**A table of surface energy, minimum direct gap, ionisation energy and mean nearest-neighbour distance for films that contain oxygen**

Using VASP with PBEsol, the surface energy, minimum direct gap, ionisation energy and mean nearest-neighbour distance were calculated for 12 films that contain oxygen, and the table below gives the values.

```
crystal	crystal structure	film	surface energy (J/m²)	minimum direct gap (eV)	ionisation energy (eV)	mean nearest-neighbour distance (Å)
CdO(100)	P4_2/mnm	6.1 Å	0.53	0.5	5.404	2.095
SrCuO2(001)	Cmcm	3.9 Å	0.92	0.5	4.232	1.976
SiGeSn2O8(010)	Cmm2	9.6 Å	1.12	0.8	7.163	1.838
ZnCdO2(11-20)	P3m1	6.8 Å	0.76	0.9	5.856	1.968
SrCaO2(11-20)	P-6m2	8.5 Å	1.17	1.1	2.386	2.310
GaBSO2(010)	Ima2	9.0 Å	0.48	1.3	6.301	1.650
Li2PdO2(010)	Immm	5.7 Å	0.71	1.4	4.147	1.926
Bi2O3(001)	P-42_1c	11.1 Å	0.58	1.8	6.566	2.127
VSbO4(100)	I-4m2	3.9 Å	-0.19	2.5	6.830	1.804
TeO2(010)	P2_12_12_1	9.9 Å	0.38	2.9	5.612	1.890
SiO2(100)	rutile	4.2 Å	1.30	4.7	8.919	1.699
BeO(001)	P4_2/mnm	5.4 Å	1.89	5.4	7.104	1.559
```

Where the ionisation energy is higher, the mean nearest-neighbour distance is mostly smaller. Against this trend, Bi2O3(001) has a higher ionisation energy than Li2PdO2(010) (6.566 eV and 4.147 eV), but a mean nearest-neighbour distance that is larger, 2.127 Å as opposed to 1.926 Å. With 2.310 Å, SrCaO2(11-20) shows the largest mean nearest-neighbour distance of the set, whereas BeO(001), at 1.559 Å, shows the smallest mean nearest-neighbour distance.